The following table contains calculated minimum direct gap, ionisation energy and electron affinity for 12 films with (11-20) faces. The calculations used PBEsol as implemented in Quantum ESPRESSO 7.5.

```
crystal             crystal structure                   film  minimum direct gap (eV)  ionisation energy (eV)  electron affinity (eV)
GeSiC2(11-20)                     R3m        6.3 Å, H-capped                    2.464                     4.9                   2.405
Sc5Al3B2N10(11-20)                  –  8 Å, B at the surface                    0.968                     3.7                   3.072
Ge(11-20)                    P6_3/mmc        6.0 Å, H-capped                    2.217                     5.0                   3.075
ScAlTeC(11-20)                    R3m                  3.8 Å                    1.422                     5.1                   3.702
GaBN2(11-20)                     P3m1                  4.3 Å                    1.573                     5.2                   3.750
GaSb(11-20)                  wurtzite                  4.3 Å                    1.262                     5.1                   3.846
GaAlP2(11-20)                     R3m                  3.9 Å                    2.108                     5.8                   3.853
Zn2BeS3(11-20)                   P3m1                  5.5 Å                    2.558                     6.2                   3.895
Pb2TeS(11-20)                    P3m1                  6.5 Å                    0.558                     4.6                   4.167
ScZn2Te3H(11-20)                P-6m2                  7.8 Å                    0.672                     5.2                   4.566
AlIn4P5(11-20)                    R3m                  6.1 Å                    0.738                     5.3                   4.763
WO3(11-20)                     P6/mmm                 12.3 Å                    0.669                     6.5                   6.330
```

WO3(11-20) has the highest ionisation energy in the table, 6.5 eV. The lowest value, 3.7 eV, belongs to Sc5Al3B2N10(11-20). Crystals with a higher ionisation energy generally have a larger electron affinity as well. GaBN2(11-20) departs from this tendency: its ionisation energy is higher than that of Pb2TeS(11-20) (5.2 eV against 4.6 eV), yet its electron affinity is smaller (3.750 eV against 4.167 eV). The tendency is also not followed by GaAlP2(11-20) relative to ScZn2Te3H(11-20): with a higher ionisation energy (5.8 eV as opposed to 5.2 eV), GaAlP2(11-20) has a smaller electron affinity (3.853 eV as opposed to 4.566 eV). Averaged over the 3 crystals that contain scandium, the ionisation energy is 4.7 eV. Over the other crystals it is 5.4 eV.